Below are the surface energy and work function for 13 films with (001) faces that contain platinum, calculated with r2SCAN as implemented in the unnamed code.

```
crystal        crystal structure    film  surface energy (J/m²)  work function (eV)
Pd2Pt(001)                I4/mmm  17.8 Å                    1.7                5.02
PtSi(001)                   Pnma  11.8 Å                    1.6                4.82
Cu4Pt(001)                  Immm   6.5 Å                    2.0                4.45
GaPt(001)                  P2_13   5.0 Å                    1.1                4.86
Co2PtSi6(001)               Immm  11.5 Å                    2.0                4.98
PtSn4(001)                  Ccce   9.6 Å                    0.7                4.49
NiPtSiGe(001)               P2_1  14.1 Å                    1.2                4.87
BaPt4Si4(001)               I4/m   4.6 Å                    1.1                4.85
Co3Ni2Pt(001)           I4_1/amd   5.3 Å                    2.5                4.52
PtSbAs(001)                P2_13   9.3 Å                    1.0                5.04
Al2Cu2Pt(001)               C2/m   8.9 Å                    1.6                3.75
NbPt8(001)                I4/mmm   3.9 Å                    2.2                5.59
Pt(001)                      fcc   9.9 Å                    2.1                5.72
```

Co3Ni2Pt(001) has the highest surface energy in the table at 2.5 J/m², while PtSn4(001) has the lowest at 0.7 J/m². In this table the surface energy and the work function show no clear relation to each other.